## Fermi velocity, density of states near the Fermi level and volume per atom for a set of crystals that contain tin

In this exercise we examine 7 crystals that contain tin. The table reports their Fermi velocity, density of states near the Fermi level and volume per atom, each calculated with LDA as implemented in VASP.

```
crystal   structure  mean Fermi velocity (×10⁵ m/s)  DOS within 0.2 eV of the Fermi level (states/eV per atom)  volume per atom (Å³)
CaSn           Cmcm                             4.1                                                       0.50                  28.3
LuPd2Sn     Heusler                             5.6                                                       0.44                  17.7
IrSn2      fluorite                             7.7                                                       0.43                  21.0
SnN       rock salt                             8.1                                                       0.45                  13.9
ZnSnSeS      P4/mmm                             8.4                                                       0.23                  20.6
InCuAgSn       P3m1                             9.9                                                       0.37                  20.1
Cu3Sn         Fm-3m                            12.8                                                       0.20                  13.5
```

Among these crystals, CaSn has the highest density of states near the Fermi level and Cu3Sn the lowest. A general tendency may be observed here: the higher the density of states near the Fermi level, the lower, as a rule, the Fermi velocity. The tendency does not hold in every case. Compare SnN and LuPd2Sn: the former has the higher density of states near the Fermi level (0.45 states/eV per atom against 0.44 states/eV per atom), but its Fermi velocity is higher (8.1 ×10⁵ m/s against 5.6 ×10⁵ m/s).